The band gaps of crystals that contain tellurium

The following table gives calculated values for 9 crystals that contain tellurium: the band gaps, obtained with PBE0@PBE in GPAW. The geometry of each crystal was taken from a previous relaxation with r2SCAN. The mean atomic mass in the table is fixed by the formula of each crystal, so no calculation is needed for it.

```
crystal               band gap (eV)  mean atomic mass (u)
Cd3TeSe2 (P6_3mc)               1.5                 103.8
Cd4TeSe3 (P-43m)                2.0                 101.8
CdTe (wurtzite)                 2.1                 120.0
ZnCdTe2 (Pmn2_1)                2.3                 108.2
ZnTe (P3m1)                     2.8                  96.5
Rb2Te (antifluorite)            3.3                  99.5
WTeO6 (Cmmm)                    3.6                  50.9
K2Te (antifluorite)             3.6                  68.6
Mg6TeSO12 (R-3)                 5.7                  24.9
```

With 5.7 eV, the band gap of Mg6TeSO12 is the largest in the table. The band gap of Cd3TeSe2, 1.5 eV, is the smallest. On the whole, the band gap and the mean atomic mass move in opposite directions: where the band gap is larger, the mean atomic mass is mostly lower. An exception can be seen in CdTe and Cd3TeSe2. With a band gap of 2.1 eV against 1.5 eV, CdTe has the larger band gap, and still its mean atomic mass is higher: 120.0 u against 103.8 u for Cd3TeSe2.